Each row gives the calculated Young's modulus, transverse speed of sound, density and elastic constant C11 of one of 10 crystals of space group P4mm (MACE-MPA-0, MACE).

\begin{tabular}{lrrrr}
\hline
crystal & Young's modulus (GPa) & transverse speed of sound (km/s) & density (g/cm³) & C11 (GPa) \\
\hline
WSiGe & 379 & 3.77 & 10.96 & 408.67 \\
Al3NiIrRu & 274 & 3.44 & 9.12 & 330.34 \\
TiAlCoRh & 203 & 3.23 & 7.34 & 256.65 \\
FeCo3Ni3Pd & 235 & 3.16 & 9.11 & 262.20 \\
FeCoNi2 & 210 & 3.05 & 8.59 & 312.03 \\
TiNi3Ru3Mo & 240 & 3.05 & 9.77 & 303.21 \\
AlInCoRu & 184 & 2.87 & 8.68 & 216.48 \\
MnZnAlCu & 135 & 2.79 & 6.64 & 199.01 \\
TiAlNiAg & 131 & 2.71 & 6.74 & 156.19 \\
VIrRuGe & 187 & 2.34 & 12.50 & 351.14 \\
\hline
\end{tabular}

Crystals with a higher elastic constant C11 mostly have a higher density as well. FeCoNi2 goes against this: its elastic constant C11 is higher than that of FeCo3Ni3Pd (312.03 GPa against 262.20 GPa), yet its density is lower (8.59 g/cm³ against 9.11 g/cm³).